### Table of formation energy, minimum optical phonon frequency, maximum zone-centre phonon frequency without LO shift and density of states near the Fermi level for crystals that contain molybdenum

I calculated the formation energy, minimum optical phonon frequency, maximum zone-centre phonon frequency without LO shift and density of states near the Fermi level of 12 crystals that contain molybdenum with PBEsol, using VASP, and collected the results in the following table.

| crystal | formation energy (eV/atom) | min. optical phonon at Γ (cm⁻¹) | max. phonon at Γ, no LO shift (cm⁻¹) | DOS within 0.2 eV of the Fermi level (states/eV per atom) |
|---|---|---|---|---|
| TiMoC (P3m1) | -0.5139 | 178.8 | 672.36 | 0.64 |
| WMoN2 (P-3m1) | -0.5241 | 141.2 | 631.90 | 0.44 |
| Ru2Mo3N5 (P-6m2) | -0.1094 | -128.6 | 615.98 | 0.63 |
| Al2Mo3 (P4/mbm) | 0.0451 | 66.8 | 492.53 | 0.83 |
| Ti3MoSi2 (P-3m1) | -0.6299 | 145.9 | 392.85 | 0.74 |
| TiAl4Mo (Amm2) | -0.2984 | 176.8 | 380.27 | 0.65 |
| AlIrMo2 (P4/mmm) | -0.2053 | 122.2 | 362.05 | 0.69 |
| AlRu2Mo (P4/mmm) | -0.2651 | 117.2 | 331.26 | 0.65 |
| Ta2Mo5 (I4/mmm) | -0.1454 | 76.5 | 269.32 | 0.50 |
| NbMo5 (Cmmm) | -0.0381 | 75.4 | 267.14 | 0.55 |
| TaNbMo2 (P2/m) | -0.0950 | 148.7 | 242.62 | 0.64 |
| RuWMo2 (Heusler) | 0.1978 | -56.5 | 180.48 | 1.23 |

No clear relation between formation energy and density of states near the Fermi level could be seen in this table. Splitting the table into the 3 crystals that contain ruthenium and the rest gave a mean density of states near the Fermi level of 0.84 states/eV per atom for the first group and 0.63 states/eV per atom for the second. The density of states near the Fermi level ranged from 0.44 states/eV per atom for WMoN2 to 1.23 states/eV per atom for RuWMo2. We reported imaginary phonon frequencies as negative numbers in the table. Where one appeared, the structure was not stable in this form.